## The density of states near the Fermi level and work function of films with (110) faces

This table gives the density of states near the Fermi level and work function for 6 films with (110) faces. The values come from calculations with revPBE, done in VASP 6.6.1. These calculations start from structures relaxed with PBE.

| crystal | crystal structure | film | DOS within 0.2 eV of the Fermi level (states/eV per atom) | work function (eV) |
|---|---|---|---|---|
| Al2NiCu(110) | P4/mmm | 4.1 Å | 0.37 | 4.58 |
| Ba2InBi(110) | Amm2 | 3.6 Å | 0.81 | 2.35 |
| WMo3(110) | P4/mmm | 9.0 Å | 0.91 | 4.50 |
| MnCoPd2(110) | Pmmm | 8.9 Å | 0.98 | 4.52 |
| Fe2CoCu(110) | Pmmm | 8.3 Å | 1.01 | 4.65 |
| CoNiW2(110) | Pmmm | 8.7 Å | 1.08 | 4.95 |

Most crystals with a larger work function also have a higher density of states near the Fermi level. The rule is not strict. Al2NiCu(110) does not fit the pattern when set beside WMo3(110). Its work function is larger (4.58 eV against 4.50 eV). Its density of states near the Fermi level is lower (0.37 states/eV per atom against 0.91 states/eV per atom). Al2NiCu(110) and WMo3(110) are close in work function (4.58 eV, 4.50 eV). They differ clearly in density of states near the Fermi level (0.37 states/eV per atom, 0.91 states/eV per atom).